Crystals that contain indium: volume per atom, density and formation energy

We ran PET-MAD-S 1.6 calculations in UPET for 8 crystals that contain indium, and the table gives their volume per atom, density and formation energy. The mean atomic mass is not a result of the calculations. It follows directly from the formula. Calculations of this kind do not show whether all of these crystals can be made, and some of them exist only on paper.

| crystal | structure | volume per atom (Å³) | density (g/cm³) | formation energy (eV/atom) | mean atomic mass (u) |
|---|---|---|---|---|---|
| TiInN2 | P4/nmm | 11.2 | 7.068 | −0.819 | 47.7 |
| AlIn4BN6 | P3m1 | 13.1 | 6.128 | −0.206 | 48.4 |
| KInS2 | R-3m | 24.0 | 3.779 | −1.172 | 54.5 |
| AlGa2InAs4 | Cm | 24.2 | 4.978 | −0.441 | 72.6 |
| In3Ag3BiSb | Pm | 24.6 | 8.433 | 0.036 | 124.9 |
| In3AsP2 | Pmn2_1 | 26.6 | 5.011 | −0.374 | 80.2 |
| In7Bi | P-6m2 | 27.1 | 7.757 | 0.035 | 126.6 |
| In6SbAs5 | Pm | 29.4 | 5.573 | −0.344 | 98.8 |

Crystals with a higher density mostly have a higher formation energy as well. The tendency does not hold for TiInN2 and In3AsP2. The density of TiInN2 is higher, at 7.068 g/cm³ against 5.011 g/cm³, but its formation energy is lower: −0.819 eV/atom against −0.374 eV/atom. Of all entries, In3Ag3BiSb has the highest density (8.433 g/cm³) and KInS2 the lowest density (3.779 g/cm³). A mean density of 5.187 g/cm³ holds for the 3 crystals that contain arsenic, compared with 6.633 g/cm³ for the others.